For 9 crystals of space group Pm that contain germanium, the table gives the volume per atom and lattice parameter b. These are calculated values, obtained with PBE in the unnamed plane-wave code.

```
crystal,volume per atom (Å³),b (Å)
Pt2Ru2Si3Ge,14.7,3.2334
Ni7IrSi6Ge2,12.9,3.3965
Ni6Pt2Si7Ge,13.2,3.4332
Ni5Pt3Si7Ge,13.7,3.4769
Pd7IrSi6Ge2,15.3,3.4827
Ni3PtSiGe3,14.2,3.5040
PtIr3SiGe3,15.8,3.5807
Pt7IrSi6Ge2,15.6,3.6438
Si2GeSn,24.9,4.1221
```

- The lattice parameter b ranges from 3.2334 Å for Pt2Ru2Si3Ge up to 4.1221 Å for Si2GeSn.
- On the whole, the volume per atom is larger where the lattice parameter b is larger, although this is a tendency and not a strict rule.
- Ni6Pt2Si7Ge and Pt2Ru2Si3Ge go against this. Although Ni6Pt2Si7Ge has the larger lattice parameter b of the two (3.4332 Å and 3.2334 Å), its volume per atom of 13.2 Å³ is smaller than the 14.7 Å³ of Pt2Ru2Si3Ge.
- Along Ni7IrSi6Ge2 3.3965 Å, Pd7IrSi6Ge2 3.4827 Å, Pt7IrSi6Ge2 3.6438 Å, where a single element moves down its group, the lattice parameter b increases steadily.

It should be remembered that not all of these crystals are known to be makeable. Calculations of this kind cannot settle that, and some exist only on paper.